Each row is one of 10 crystals of space group I-4m2. The columns hold elastic constant C12, mean nearest-neighbour distance and shear modulus. The values come from PET-OMat-S calculations run in UPET.

```json
[
  {"crystal": "Al3BiSb2", "C12 (GPa)": 15.7, "mean nearest-neighbour distance (Å)": 2.72, "shear modulus (GPa)": 26},
  {"crystal": "CaZnNiP2", "C12 (GPa)": 44.2, "mean nearest-neighbour distance (Å)": 2.52, "shear modulus (GPa)": 28},
  {"crystal": "In3As2N", "C12 (GPa)": 29.0, "mean nearest-neighbour distance (Å)": 2.46, "shear modulus (GPa)": 28},
  {"crystal": "Al3As2P", "C12 (GPa)": 27.7, "mean nearest-neighbour distance (Å)": 2.44, "shear modulus (GPa)": 42},
  {"crystal": "Ga3As2N", "C12 (GPa)": 26.3, "mean nearest-neighbour distance (Å)": 2.27, "shear modulus (GPa)": 48},
  {"crystal": "Al3As2N", "C12 (GPa)": 41.9, "mean nearest-neighbour distance (Å)": 2.23, "shear modulus (GPa)": 55},
  {"crystal": "InB2AsP2", "C12 (GPa)": 45.3, "mean nearest-neighbour distance (Å)": 2.13, "shear modulus (GPa)": 65},
  {"crystal": "AlGa2In2N5", "C12 (GPa)": 45.5, "mean nearest-neighbour distance (Å)": 2.00, "shear modulus (GPa)": 82},
  {"crystal": "HfGeO4", "C12 (GPa)": 101.6, "mean nearest-neighbour distance (Å)": 1.95, "shear modulus (GPa)": 58},
  {"crystal": "NbGaCu4O8", "C12 (GPa)": 99.0, "mean nearest-neighbour distance (Å)": 1.90, "shear modulus (GPa)": 33}
]
```

Where the elastic constant C12 is higher, the mean nearest-neighbour distance is usually smaller. CaZnNiP2 and Ga3As2N run against this tendency. The elastic constant C12 of CaZnNiP2 is higher, at 44.2 GPa against 26.3 GPa. Yet its mean nearest-neighbour distance is larger, at 2.52 Å against 2.27 Å.